**Point defects in crystals that contain nitrogen: defect formation energy, maximum shift of a host atom, outward shift of the neighbours and density of states near the Fermi level from calculation**

Using r2SCAN as implemented in the unnamed plane-wave code, we computed the defect formation energy, maximum shift of a host atom, outward shift of the neighbours and density of states near the Fermi level of 9 point defects in crystals that contain nitrogen, and the table shows them side by side.

| crystal | crystal structure | defect | defect formation energy (eV) | max. shift of a host atom (Å) | mean outward shift of neighbours (Å) | DOS within 0.4 eV of the Fermi level (states/eV per atom) |
|---|---|---|---|---|---|---|
| HfTaNb4N6 | Amm2 | Ta-on-Nb antisite (site 1 of 4), cell of 24 atoms | 0.06 | 0.02 | −0.016 | 0.269 |
| AlInSbN | P3m1 | In-on-Sb antisite, cell of 36 atoms | 0.77 | 0.10 | 0.039 | 0.175 |
| Zr3HfN4 | Imm2 | Zr vacancy (site 1 of 2), cell of 31 atoms | 4.20 | 0.10 | 0.097 | 0.264 |
| Zr3HfCN3 | Amm2 | C vacancy, cell of 31 atoms | 2.24 | 0.11 | 0.073 | 0.295 |
| ZrHfN | Pmn2_1 | Hf vacancy, cell of 23 atoms | 4.00 | 0.13 | 0.055 | 0.515 |
| W3Mo5N8 | Cm | N vacancy (site 6 of 6), cell of 31 atoms | 2.22 | 0.16 | 0.021 | 0.372 |
| Sc3GeN2 | P6_3/mmc | Sc vacancy (3-fold site), cell of 35 atoms | 3.96 | 0.21 | 0.212 | 0.202 |
| Ta2CN | P3m1 | Ta vacancy (next to 3 C and 1 N), cell of 35 atoms | 3.19 | 0.64 | 0.198 | 0.383 |
| Ti3AlN4 | P3m1 | Al vacancy, cell of 31 atoms | 2.42 | 0.88 | 0.352 | 0.377 |

Of all the crystals listed, the Al vacancy in Ti3AlN4 has the largest outward shift of the neighbours (0.352 Å) and the Ta-on-Nb antisite in HfTaNb4N6 the smallest outward shift of the neighbours (−0.016 Å). As a rule, though not without exceptions, the maximum shift of a host atom is larger where the outward shift of the neighbours is larger. The rule does not hold for every pair. The Zr vacancy in Zr3HfN4 has a larger outward shift of the neighbours than the N vacancy in W3Mo5N8 (0.097 Å against 0.021 Å), yet a smaller maximum shift of a host atom (0.10 Å against 0.16 Å). Among the 4 crystals that contain hafnium, the mean outward shift of the neighbours is 0.052 Å, compared with 0.164 Å among the others. The energies given are those of neutral defects, where atoms are exchanged with the pure elements.